### Computed minimum optical phonon frequency, maximum zone-centre phonon frequency without LO shift and mean nearest-neighbour distance of selected crystals that contain sodium

The minimum optical phonon frequency, maximum zone-centre phonon frequency without LO shift and mean nearest-neighbour distance in this table were calculated for 15 crystals that contain sodium with MACE-MPA-0. The calculations were run in MACE 0.3.16.

```
crystal     structure  min. optical phonon at Γ (cm⁻¹)  max. phonon at Γ, no LO shift (cm⁻¹)  mean nearest-neighbour distance (Å)
KNaTa2O6         Amm2                            -26.6                                857.15                                2.153
Na2VBiO6           R3                            102.0                                717.35                                2.018
NaLiCu2O4         P-1                            115.5                                625.02                                1.948
NaS4I        I4_1/amd                           -146.8                                600.31                                2.368
Na2TiPbO4       I-4m2                           -401.4                                554.60                                2.152
NaLiNbO2         P3m1                            113.1                                479.34                                2.158
NaLiNi4O6       P-3m1                             59.1                                440.06                                2.054
Na4ZnAsP          R3m                             48.1                                380.14                                2.655
NaLiMn4S8       F-43m                            107.3                                379.82                                2.382
NaLaS2           R-3m                            108.2                                232.91                                2.934
NaGa4          I4/mmm                             36.5                                217.64                                2.725
NaBiSe2           R3m                             42.2                                213.07                                2.758
NaMg             Pmmn                             63.0                                188.67                                3.305
NaMn2InTe4      I-42m                             43.7                                171.04                                2.813
NaCdSb           Pnma                             38.1                                137.09                                3.015
```

At 3.305 Å, the mean nearest-neighbour distance of NaMg is the largest listed here. The smallest value, 1.948 Å, is that of NaLiCu2O4. As a rule, though with some exceptions, the crystals with the larger mean nearest-neighbour distances have the lower maximum zone-centre phonon frequencies without LO shift. For NaS4I (mean nearest-neighbour distance 2.368 Å, maximum zone-centre phonon frequency without LO shift 600.31 cm⁻¹) and NaLiNi4O6 (mean nearest-neighbour distance 2.054 Å, maximum zone-centre phonon frequency without LO shift 440.06 cm⁻¹), the tendency fails: the larger mean nearest-neighbour distance belongs to NaS4I, yet its maximum zone-centre phonon frequency without LO shift is higher. A similar mean nearest-neighbour distance does not mean a similar maximum zone-centre phonon frequency without LO shift here: KNaTa2O6 and Na2TiPbO4 have mean nearest-neighbour distances of 2.153 Å and 2.152 Å, but maximum zone-centre phonon frequencies without LO shift of 857.15 cm⁻¹ and 554.60 cm⁻¹. In the table of phonon frequencies, a negative value stands for an imaginary frequency. It indicates that the structure is not stable in this form.